Crystals of three elements: formation energy and volume per atom

For this exercise we computed the formation energy and volume per atom of 6 crystals of three elements with LDA, using CP2K, and collected the results in the following table. The mean atomic mass is included for comparison. It follows from the formula rather than from any calculation. With LDA, volumes tend to come out slightly smaller than measured, so the resulting densities are slightly too high.

| crystal | structure | formation energy (eV/atom) | volume per atom (Å³) | mean atomic mass (u) |
|---|---|---|---|---|
| In3P2N | I-4m2 | −0.093 | 21.28 | 70.07 |
| InSbTe3 | R3m | −0.200 | 30.40 | 123.88 |
| Hg5Se4S | R3m | −0.211 | 27.45 | 135.09 |
| Al3AsP2 | Cc | −0.589 | 20.74 | 36.30 |
| Al2PN | R-3m | −0.651 | 11.53 | 24.74 |
| B4PN3 | P-43m | −0.865 | 7.12 | 14.53 |

The volume per atom ranges from 7.12 Å³ for B4PN3 up to 30.40 Å³ for InSbTe3. On the whole, the volume per atom rises along with the mean atomic mass: where the mean atomic mass is higher, the volume per atom is usually larger too.

You can see an exception in Hg5Se4S and InSbTe3: Hg5Se4S has the higher mean atomic mass of the two, 135.09 u compared with 123.88 u, and still its volume per atom (27.45 Å³) is smaller than that of InSbTe3 (30.40 Å³). Averaged over the 3 crystals that contain nitrogen, the volume per atom comes to 13.31 Å³, compared with 26.20 Å³ for the rest of the table.